Results for crystals that contain titanium, maximum atomic spin moments

This log entry collects the maximum atomic spin moments of 10 crystals that contain titanium, calculated at the PBE+U level in SIESTA. Relaxation of the structures was done separately, with PBEsol, ahead of these runs. Mean atomic mass comes from the chemical formula, not from the calculations.

```
crystal    structure  max. spin moment of an atom (μB)  mean atomic mass (u)
Ba2TiMnO6      Fm-3m                               2.8                    47
BaTiFe2O6         R3                               4.1                    39
TiFe2PbO6         R3                               4.1                    46
SrTiFe2O6         R3                               4.1                    34
TiVO4         Pmn2_1                               0.9                    27
LiTiV2O6          Cm                               1.7                    25
Sr2TiMnO6      Fm-3m                               2.8                    37
TiVO4         P2_1/m                               1.0                    27
Ca2TiMnO6      Fm-3m                               2.7                    28
ZrTiMn2O6         R3                               4.5                    34
```

Range of maximum atomic spin moment: from 0.9 μB for TiVO4 (Pmn2_1) up to 4.5 μB for ZrTiMn2O6. Sorting by maximum atomic spin moment roughly sorts by mean atomic mass as well, with a larger maximum atomic spin moment usually meaning a higher mean atomic mass. Compared with Ba2TiMnO6, ZrTiMn2O6 has a larger maximum atomic spin moment, 4.5 μB against 2.8 μB, and nevertheless a lower mean atomic mass, 34 u against 47 u. Among the 3 crystals that contain vanadium, the mean maximum atomic spin moment comes to 1.2 μB, while the others have a mean of 3.6 μB.